# Antimony-doped crystals that contain sulfur: maximum atomic spin moment, substitution energy and maximum gap near the Fermi level

Each row gives one of 9 antimony-doped crystals that contain sulfur. The columns hold the maximum atomic spin moment, substitution energy and maximum gap near the Fermi level, as calculated with r2SCAN in GPAW.

\begin{tabular}{lrrrrr}
\hline
crystal & crystal structure & defect & max. spin moment of an atom (μB) & substitution energy (eV) & max. gap near the Fermi level (eV) \\
\hline
MnS & R-3m & Sb-doped, cell of 28 atoms & 4.25 & 3.681 & 0.94 \\
Cr2CdS4 & spinel & Sb-doped, cell of 28 atoms & 2.95 & 2.788 & 0.46 \\
Mg2SeS & R3m & Sb-doped, cell of 28 atoms & 0.27 & 4.308 & 1.03 \\
HgS & P3\_221 & Sb-doped, cell of 24 atoms & 0.27 & 1.449 & 0.62 \\
NaAlTeS & Pmm2 & Sb-doped, cell of 32 atoms & 0.26 & 1.008 & 0.45 \\
BeS & zinc blende & Sb-doped, cell of 54 atoms & 0.24 & 5.063 & 2.09 \\
Zn2CdS3 & P3m1 & Sb-doped, cell of 24 atoms & 0.23 & 3.194 & 1.32 \\
SnS2 & – & Sb-doped, sheet, cell of 36 atoms & 0.21 & 2.530 & 0.98 \\
GeCS4 & I-4 & Sb-doped, cell of 30 atoms & 0.13 & 1.554 & 0.96 \\
\hline
\end{tabular}

Where the maximum gap near the Fermi level is larger, the substitution energy is mostly higher too. Compare Sb-doped SnS2 with Sb-doped MnS. The maximum gap near the Fermi level of Sb-doped SnS2 is larger, at 0.98 eV versus 0.94 eV. Its substitution energy, at 2.530 eV versus 3.681 eV, is lower all the same. The substitution energy ranges from 1.008 eV for Sb-doped NaAlTeS to 5.063 eV for Sb-doped BeS.

Each defect is neutral. The pure elements serve as the source and sink of atoms in the energies.